Distance to the site's neighbours and change in volume per atom for a set of point defects in crystals that contain tin

The table lists the distance to the site's neighbours and change in volume per atom of 11 point defects in crystals that contain tin, calculated with MACE-MPA-0 in MACE 0.3.16.

```
crystal     crystal structure                                             defect  mean distance to neighbours (Å)  change in volume (%)
Sn4PbSe5               I4/mmm                                           12.5% Ga                           3.0208                -1.692
Zn3Ag3Sn2                  Pm  8.33% Al, −0.5% biaxial strain in the (010) plane                           2.8998                 0.122
CuSn2Sb3                   Cc                         In-doped, cell of 36 atoms                           2.8729                -0.157
SnC                    P6_3mc                          P-doped, cell of 32 atoms                           2.4548                 3.596
Si5Ge2Sn3                 R3m                                            6.67% P                           2.4342                -0.375
Cu2ZnSnSe4              I-42m                         Si-doped, cell of 32 atoms                           2.3586                -2.152
HfTiSn2S8                C2/m                                            6.25% N                           2.1467                -2.537
Sr2RuSnO6                I4/m                         Ga-doped, cell of 40 atoms                           2.0347                -1.697
Ge3Sn3N8                   Pm                                            6.25% C                           2.0176                 0.543
BaSnO3       cubic perovskite                                              25% V                           2.0035                -3.509
Si2GeSnO8                Cmm2                                            12.5% H                           1.9588                 2.832
```

With 3.0208 Å, Sn4PbSe5 with 12.5% Ga has the largest distance to the site's neighbours in the table, while Si2GeSnO8 with 12.5% H has the smallest, 1.9588 Å. Comparing the distance to the site's neighbours with the change in volume per atom for these crystals gives no clear relation. Averaged over the 3 crystals that contain oxygen, the distance to the site's neighbours is 1.9990 Å, compared with 2.5257 Å for the remaining crystals. For Ge3Sn3N8 with 6.25% C and BaSnO3 with 25% V, the distance to the site's neighbours is nearly the same (2.0176 Å, 2.0035 Å), whereas the change in volume per atom is 0.543 % for Ge3Sn3N8 with 6.25% C and -3.509 % for BaSnO3 with 25% V.